# Results for crystals of space group Imm2 that contain silicon: formation energy, Poisson's ratio and band gap

The following table holds formation energy, Poisson's ratio and band gap of 8 crystals of space group Imm2 that contain silicon, as computed with PBEsol in GPAW.

```
crystal     formation energy (eV/atom)  Poisson's ratio  band gap (eV)
SiSn                            0.1453            0.258           0.00
Si3GeSn2                        0.1224            0.251           0.00
Si5Sn                           0.0648            0.238           0.23
Si2Ge3Sn                        0.0464            0.229           0.21
TiCrSi2                        −0.3767            0.292           0.00
SiGeSn2O8                      −1.9213            0.298           1.66
SiGe2SnO8                      −1.9361            0.277           1.71
ZrHfTiSiO8                     −3.1107            0.303           2.24
```

- The Poisson's ratio spans from 0.229 for Si2Ge3Sn to 0.303 for ZrHfTiSiO8.
- The table shows the Poisson's ratio mostly running against the formation energy: higher formation energy, lower Poisson's ratio.
- SiSn and Si2Ge3Sn do not fit the tendency. With the higher formation energy (0.1453 eV/atom against 0.0464 eV/atom), SiSn still has the higher Poisson's ratio (0.258 against 0.229).

These results do not settle whether all the crystals can be made. A few of them exist only on paper.